**Crystals of space group R-3m that contain sulfur and their volume per atom and band gap**

The following table gives the volume per atom and band gap for 9 crystals of space group R-3m that contain sulfur. Every entry is the result of an HSE06 calculation performed with the unnamed plane-wave code.

| crystal | volume per atom (Å³) | band gap (eV) |
|---|---|---|
| SnPb6S7 | 26.288 | 0.65 |
| Sn2TeS3 | 26.158 | 0.79 |
| Sn2Pb3S5 | 25.764 | 0.31 |
| Sn2SeS3 | 24.468 | 1.63 |
| InAgS2 | 20.062 | 1.03 |
| GaCuS2 | 19.441 | 1.61 |
| AlCuS2 | 18.637 | 2.55 |
| CoNiS2 | 16.261 | 0.00 |
| Pt4GeS5 | 15.982 | 0.00 |

I have looked for a pattern linking volume per atom and band gap in these data and found none that is clear. The mean volume per atom is 25.669 Å³ for the 4 crystals that contain tin and 18.077 Å³ for all the others. The largest volume per atom in the table belongs to SnPb6S7 and the smallest to Pt4GeS5.